Calculated with PBEsol in VASP 6.6.1, the effective electron mass and band gap of 6 crystals of space group P3m1 are collected in the table below. Before these calculations, all structures were relaxed with PBE. It remains open from calculations of this kind whether all these crystals can be made, since some exist only on paper.

\begin{tabular}{lrr}
\hline
crystal & electron mass (mₑ) & band gap (eV) \\
\hline
LaSc2AlO6 & 1.9 & 2.97 \\
MgZn5Pb2Te8 & 0.6 & 0.82 \\
MgZn5Sn2Te8 & 0.6 & 0.59 \\
LaSc2BiO6 & 0.6 & 1.67 \\
HgPbS2 & 0.2 & 0.53 \\
MgZnCdO3 & 0.1 & 0.44 \\
\hline
\end{tabular}

Among these crystals, LaSc2AlO6 has the largest effective electron mass, at 1.9 mₑ, while MgZnCdO3 has the smallest, at 0.1 mₑ. Crystals with a larger effective electron mass mostly have a larger band gap as well.